Young's modulus and Poisson's ratio of crystals that contain tungsten

This screening covered 15 crystals that contain tungsten. Their Young's modulus and Poisson's ratio were computed with SevenNet-0 in SevenNet 0.13.0 and are collected in the table.

```
crystal            Young's modulus (GPa)  Poisson's ratio
TaNbW2 (Pmmm)                     123.62           0.4181
VWN2 (Imm2)                       304.98           0.3432
ZrTaW2 (P2/m)                      49.66           0.4542
Mn3W (Fm-3m)                       93.93           0.4319
Hf2TiWC4 (C2/m)                   297.98           0.3065
RhW (WC type)                     142.86           0.4208
WSiGe (P4/mmm)                    134.56           0.3714
NbCo3Rh3W (P-4m2)                 138.59           0.3909
ReW2Mo (Ama2)                     228.82           0.3900
ZrHfW3Mo (R3m)                    124.74           0.4018
NbW2 (I4/mmm)                     110.38           0.4286
Al2WMo3 (P2/m)                     56.81           0.4521
HfWO4 (P4/mmm)                    201.11           0.3327
WN (wurtzite)                     117.32           0.4333
Ti2WSi2 (P4/mbm)                  164.72           0.3404
```

There is a general trend for the Young's modulus to fall as the Poisson's ratio rises, although it does not hold for every crystal. Compare VWN2 and HfWO4. The Poisson's ratio of VWN2 (0.3432) is higher than that of HfWO4 (0.3327), but the Young's modulus of VWN2 (304.98 GPa) is higher than that of HfWO4 (201.11 GPa). VWN2 and Ti2WSi2 have nearly the same Poisson's ratio (0.3432 and 0.3404), but their Young's modulus differs clearly: 304.98 GPa against 164.72 GPa. Of all the crystals in the table, VWN2 has the highest Young's modulus (304.98 GPa) and ZrTaW2 has the lowest Young's modulus (49.66 GPa).